Results for crystals that contain magnesium: elastic constant C13 and Debye temperature

The elastic constant C13 and Debye temperature of 11 crystals that contain magnesium were computed with SevenNet-l3i5. SevenNet was used for all runs, and the table shows the results.

| crystal | C13 (GPa) | elastic Debye temperature (K) |
|---|---|---|
| MgSb2O6 (P4_2/mnm) | 106.1 | 585.7 |
| Mg4TiSiO8 (P3m1) | 63.2 | 580.9 |
| MgCdGeSnO6 (R3) | 67.8 | 462.8 |
| Mg4ScNbO8 (I-4) | 72.0 | 425.8 |
| Mg2ZnCdS4 (P4/mmm) | 55.4 | 372.1 |
| Mg2ZnCdSe4 (P4/mmm) | 45.7 | 287.8 |
| Mg4TeSeS2 (P3m1) | 29.2 | 276.9 |
| MgHfInC (P-6m2) | 33.9 | 261.1 |
| MgGa3Ni4 (R-3m) | 101.1 | 223.6 |
| MgCd3Se3S (R3m) | 31.8 | 202.8 |
| MgTe (wurtzite) | 22.7 | 177.1 |

The Debye temperature is highest for MgSb2O6 (585.7 K) and lowest for MgTe (177.1 K). As a tendency, the Debye temperature is higher in crystals whose elastic constant C13 is higher. Compare MgGa3Ni4 with Mg2ZnCdS4. The elastic constant C13 is 101.1 GPa for MgGa3Ni4 and 55.4 GPa for Mg2ZnCdS4. The Debye temperature is 223.6 K for MgGa3Ni4 and 372.1 K for Mg2ZnCdS4, so it is lower for the crystal with the higher elastic constant C13. The mean Debye temperature is 513.8 K for the 4 crystals that contain oxygen, and 257.3 K for the others.